For 9 crystals that contain aluminium, the minimum optical phonon frequency, c-axis product of resistivity and mean free path, c-axis Drude plasma energy and volume per atom were calculated with PBEsol, using the unnamed code, and are given in the following table.

```
crystal            min. optical phonon at Γ (cm⁻¹)  c-axis product of resistivity and mean free path (×10⁻¹⁶ Ω m²)  c-axis Drude plasma energy (eV)  volume per atom (Å³)
Hf2Al3Ir (R-3m)                               89.8                                                            12.5                             4.34                16.410
TaAl2W (P4/mmm)                               75.0                                                             9.2                             6.32                15.725
TiAl2Pt (P4/mmm)                             123.5                                                            18.2                             4.01                15.044
Al3NiAg2 (P4/mmm)                             67.2                                                            17.0                             5.65                14.470
Al2PtW (P4/mmm)                               87.6                                                             7.4                             7.09                14.467
AlRh2W (P4/mmm)                              144.2                                                            14.7                             5.21                13.763
AlCuRu (I4mm)                                189.1                                                            12.6                             4.18                12.833
Al3NiRh2 (P-3m1)                             153.6                                                             9.4                             5.30                12.777
TaAlC2 (R-3m)                                136.2                                                            17.8                             4.68                10.319
```

The largest volume per atom in the table belongs to Hf2Al3Ir, with 16.410 Å³, and the smallest to TaAlC2, with 10.319 Å³. The volume per atom and the minimum optical phonon frequency tend to move in opposite directions across the table.

The tendency does not hold for Hf2Al3Ir and Al3NiAg2. With a volume per atom of 16.410 Å³, Hf2Al3Ir exceeds Al3NiAg2 (14.470 Å³), but the minimum optical phonon frequency of Hf2Al3Ir, 89.8 cm⁻¹, is higher than that of Al3NiAg2, 67.2 cm⁻¹. Likewise, TiAl2Pt has a larger volume per atom than Al2PtW, at 15.044 Å³ compared with 14.467 Å³, but the minimum optical phonon frequency of TiAl2Pt (123.5 cm⁻¹) is higher than that of Al2PtW (87.6 cm⁻¹).